We ran r2SCAN calculations in VASP 6.6.1 on 7 crystals of space group Pm-3m that contain fluorine, and the table shows the resulting lattice parameter a, Poisson's ratio and shear modulus.

| crystal | a (Å) | Poisson's ratio | shear modulus (GPa) |
|---|---|---|---|
| K3TeF | 5.2562 | 0.2252 | 16 |
| K3SeF | 5.0957 | 0.2420 | 16 |
| K3SF | 5.0176 | 0.2555 | 16 |
| CaPb3F8 | 5.8048 | 0.3414 | 29 |
| CaCd3F8 | 5.4166 | 0.3461 | 37 |
| Ca3PbF8 | 5.5763 | 0.3112 | 37 |
| Ca3CdF8 | 5.4405 | 0.3103 | 42 |

- As a rule of thumb for this table, a larger lattice parameter a goes along with a higher shear modulus, though not in every case.
- The tendency does not hold for CaPb3F8 and Ca3CdF8. Although the lattice parameter a of CaPb3F8 is larger (5.8048 Å against 5.4405 Å), its shear modulus is lower than that of Ca3CdF8 (29 GPa against 42 GPa).
- The lattice parameter a ranges from 5.0176 Å for K3SF up to 5.8048 Å for CaPb3F8.